# Table of product of resistivity and mean free path and bulk modulus for crystals of space group P3m1 that contain carbon

The table lists product of resistivity and mean free path and bulk modulus for 10 crystals of space group P3m1 that contain carbon, all calculated at the PBEsol level with the unnamed plane-wave code.

| crystal | resistivity × mean free path (×10⁻¹⁶ Ω m²) | bulk modulus (GPa) |
|---|---|---|
| HfWC | 50.259 | 248.05 |
| WMoGeC | 15.048 | 274.86 |
| TaNb2CN2 | 14.194 | 326.54 |
| TaV2CN2 | 13.244 | 331.27 |
| HfTiPC | 12.650 | 182.97 |
| Zr2VCN2 | 12.612 | 266.11 |
| Hf2VCN2 | 11.574 | 268.89 |
| HfVWC3 | 10.907 | 313.30 |
| Ti2VCN2 | 9.093 | 303.40 |
| Ti2NbCN2 | 8.264 | 300.05 |

Within this set, the product of resistivity and mean free path cannot be read off from the bulk modulus.